### Crystals that contain nickel: degrees of spin polarisation near the Fermi level

The degrees of spin polarisation near the Fermi level of 10 crystals that contain nickel were calculated with PBEsol in GPAW 26.7.0, and the results are collected in the following table. The mean atomic mass is not a result of the calculations but follows directly from the chemical formula.

| crystal | degree of spin polarisation (%) | mean atomic mass (u) |
|---|---|---|
| MnFeCo2Ni4 (C2/m) | 10.3 | 57.9 |
| MnNiPd2 (Pmm2) | 11.9 | 81.6 |
| Ti2Ta2NiRu5 (P4mm) | 15.7 | 102.2 |
| MnAl5Co2Ni2 (P4/mmm) | 18.0 | 42.5 |
| Co2Ni2Pt3Ru (P4mm) | 34.9 | 115.2 |
| NiPtO2 (R-3m) | 64.2 | 71.4 |
| CoNi2Cu (I-4m2) | 68.0 | 60.0 |
| Fe5Co4Ni (Cmmm) | 69.4 | 57.4 |
| Co2Ni2Cu (Immm) | 71.3 | 59.8 |
| Co3Ni2Pd3 (Pmm2) | 76.0 | 76.7 |

The mean atomic mass shows no systematic dependence on the degree of spin polarisation near the Fermi level for these crystals.